# Computed band gaps of crystals of three elements

This table holds band gaps of 11 crystals of three elements. None of it is measured. I calculated everything with PBEsol0 in PySCF 2.15.1. Before computing the values, I relaxed the structures with PBE. The mean atomic mass is not a calculated result. It follows from the formula.

```
crystal,structure,mean atomic mass (u),band gap (eV)
CaTiO3,cubic perovskite,27,4.0
TlPbI3,cubic perovskite,158,2.5
CsPbI3,cubic perovskite,144,2.6
Li3SbO4,P-43m,26,5.8
Al2GaN3,P3m1,28,4.8
PbTiO3,P4mm,61,3.7
LiPbI3,cubic perovskite,119,2.5
Al3InP4,Amm2,40,2.8
Al3InAs4,Amm2,62,2.4
Cd2HgTe3,P3m1,135,1.2
Tl3SbTe3,R3m,160,1.5
```

Crystals with a larger band gap mostly have a lower mean atomic mass. Compare CsPbI3 and Al3InAs4. The band gap of CsPbI3 is larger (2.6 eV against 2.4 eV), but its mean atomic mass, 144 u, is higher than that of Al3InAs4, 62 u.

A further case is TlPbI3 and Cd2HgTe3. TlPbI3 has a larger band gap than Cd2HgTe3 (2.5 eV vs. 1.2 eV), while its mean atomic mass is higher (158 u vs. 135 u). The band gap is largest for Li3SbO4, with 5.8 eV, and smallest for Cd2HgTe3, with 1.2 eV. 3 crystals contain oxygen. Their band gap averages 4.5 eV, against 2.5 eV for the remaining ones.